Calculated density of states near the Fermi level and Fermi velocity across crystals of space group P4/mmm

Calculations with LDA in PySCF supply the density of states near the Fermi level and Fermi velocity of the 8 crystals of space group P4/mmm gathered in the following table. Prior to the calculations, PBEsol was used to relax the crystal structures. Only the mean atomic mass was not calculated, since it follows directly from the formula.

```
crystal  DOS within 0.2 eV of the Fermi level (states/eV per atom)  mean atomic mass (u)  mean Fermi velocity (×10⁵ m/s)
Al2PtIr                                                      0.223                   110                            9.10
AlCu                                                         0.324                    45                            9.76
NbMoN2                                                       0.622                    54                            5.42
PtIrSi2                                                      0.645                   111                            5.77
FePt                                                         0.651                   125                            5.15
NbVN2                                                        0.712                    43                            4.86
FeCu                                                         0.959                    60                            3.59
Ag2PtIr                                                      1.191                   151                            3.64
```

- With 1.191 states/eV per atom, Ag2PtIr has the highest density of states near the Fermi level in the table, and Al2PtIr has the lowest, at 0.223 states/eV per atom.
- Where the density of states near the Fermi level is higher, the Fermi velocity is usually lower.
- For AlCu, the density of states near the Fermi level of 0.324 states/eV per atom exceeds the 0.223 states/eV per atom of Al2PtIr, yet its Fermi velocity is higher, 9.76 ×10⁵ m/s against 9.10 ×10⁵ m/s, contrary to the trend.